## Notes on crystals of space group P-3m1 that contain molybdenum: formation energies

This table gives the formation energies of 8 crystals of space group P-3m1 that contain molybdenum. The values are results of calculations with PBEsol in VASP. Unlike the other columns, the mean atomic mass requires no calculation. The formula determines it.

| crystal | mean atomic mass (u) | formation energy (eV/atom) |
|---|---|---|
| WMo2O9 | 43.31 | −2.03 |
| Cr2MoO9 | 28.66 | −1.54 |
| CrMo2N3 | 47.65 | −0.64 |
| Hf5MoC4 | 103.64 | −0.60 |
| Al2Mo4CN | 57.97 | −0.25 |
| WMo2S9 | 55.36 | −0.03 |
| FeMo2 | 82.58 | 0.14 |
| WMo2Se9 | 90.54 | 0.20 |

At the top of the range lies WMo2Se9, with a formation energy of 0.20 eV/atom. At the bottom lies WMo2O9, with −2.03 eV/atom. Crystals with a higher mean atomic mass tend to have a higher formation energy as well. The rule is not strict. Not every pair follows this. Hf5MoC4 has a mean atomic mass of 103.64 u, and WMo2S9 one of 55.36 u. The formation energy of Hf5MoC4 is lower, however, at −0.60 eV/atom compared with −0.03 eV/atom.